### The density and elastic constant C11 of crystals that contain phosphorus

In the table that follows, 9 crystals that contain phosphorus are listed together with their density and elastic constant C11, as calculated with GFN1-xTB in tblite. The mean atomic mass given in the table is not a result of the calculations but follows directly from the formula.

| crystal | structure | mean atomic mass (u) | density (g/cm³) | C11 (GPa) |
|---|---|---|---|---|
| In4SbAsP2 | I-42m | 89.74 | 5.2 | 74.7 |
| Ga2AsP | R3m | 61.34 | 4.4 | 113.8 |
| Al6As5P | P3m1 | 47.29 | 3.6 | 115.0 |
| Al5In2P7 | I-4m2 | 41.53 | 3.0 | 118.8 |
| B4SbP3 | P-43m | 32.24 | 4.1 | 266.7 |
| B4AsP3 | I-42m | 26.39 | 3.6 | 297.1 |
| B4SbAs2P | R3m | 43.23 | 5.3 | 319.2 |
| B5SbAs2P2 | I-4m2 | 38.76 | 4.9 | 333.5 |
| B4P3N | R3m | 18.77 | 3.0 | 353.9 |

Of all entries, the elastic constant C11 of B4P3N is the highest, with 353.9 GPa. The elastic constant C11 of In4SbAsP2 is the lowest, with 74.7 GPa. The elastic constant C11 and the mean atomic mass are broadly related in the opposite sense, a higher elastic constant C11 usually going with a lower mean atomic mass. Comparison of B4SbAs2P with B4SbP3 shows a departure from this pattern. The elastic constant C11 of B4SbAs2P is higher (319.2 GPa compared with 266.7 GPa), whereas its mean atomic mass is higher (43.23 u compared with 32.24 u). When the 5 crystals that contain boron are taken separately, their elastic constants C11 average 314.1 GPa. The other crystals average 105.6 GPa.